**Results for sheets that contain tellurium: mean nearest-neighbour distance, energy above the bulk and layer spacing**

Listed below are 10 sheets that contain tellurium together with their mean nearest-neighbour distance, energy above the bulk and layer spacing. Each value comes from a calculation with r2SCAN+D3(BJ)-ATM in the unnamed code.

```
crystal           form  mean nearest-neighbour distance (Å)  energy above the bulk (J/m²)  layer spacing (Å)
PtTeSe        4 layers                                2.600                         0.480             5.2353
WTeS          2 layers                                2.523                         0.487             6.7790
GeSbTe3       2 layers                                2.655                         0.259             7.2192
GaTeCl        3 layers                                2.331                         0.213             7.2814
GeBiTe3       2 layers                                2.668                         0.237             7.3491
Ga2TeSe       2 layers                                2.497                         0.222             8.3201
GaInTe2       3 layers                                2.685                         0.206             8.7985
Bi2Sb2Te3Se3  2 layers                                2.909                         0.257            10.1876
ScSbTe3       3 layers                                2.920                         0.251            10.3891
Ta5Te2        2 layers                                2.874                         0.455            12.5424
```

In most cases, a larger layer spacing goes together with a larger mean nearest-neighbour distance. Comparing GaTeCl with PtTeSe shows an exception. The layer spacing of GaTeCl is larger (7.2814 Å against 5.2353 Å), while its mean nearest-neighbour distance is smaller (2.331 Å against 2.600 Å). The largest layer spacing in the table belongs to Ta5Te2 (12.5424 Å), and the smallest belongs to PtTeSe (5.2353 Å).